The table lists the electron affinity and in-plane Young's modulus of 6 single layers. All values were calculated with PBE+D3 in CP2K 2026.2.

```json
[
  {"crystal": "As", "electron affinity (eV)": 3.55, "in-plane Young's modulus (N/m)": 31},
  {"crystal": "CdI2", "electron affinity (eV)": 3.96, "in-plane Young's modulus (N/m)": 26},
  {"crystal": "CdBr2", "electron affinity (eV)": 4.09, "in-plane Young's modulus (N/m)": 27},
  {"crystal": "CdCl2", "electron affinity (eV)": 4.16, "in-plane Young's modulus (N/m)": 28},
  {"crystal": "GaInSe2", "electron affinity (eV)": 4.28, "in-plane Young's modulus (N/m)": 57},
  {"crystal": "Sb2Se3", "electron affinity (eV)": 4.88, "in-plane Young's modulus (N/m)": 71}
]
```

Crystals with a larger electron affinity tend to have a higher in-plane Young's modulus. The trend does not hold for CdBr2 relative to As. The electron affinity is larger for CdBr2 (4.09 eV) than for As (3.55 eV). The in-plane Young's modulus of CdBr2 (27 N/m) is nonetheless lower than that of As (31 N/m).

A mean in-plane Young's modulus of 27 N/m is found for the 3 crystals that contain cadmium. The other crystals give a mean of 53 N/m. Across the table, the in-plane Young's modulus is highest for Sb2Se3 and lowest for CdI2. The two values are 71 N/m and 26 N/m.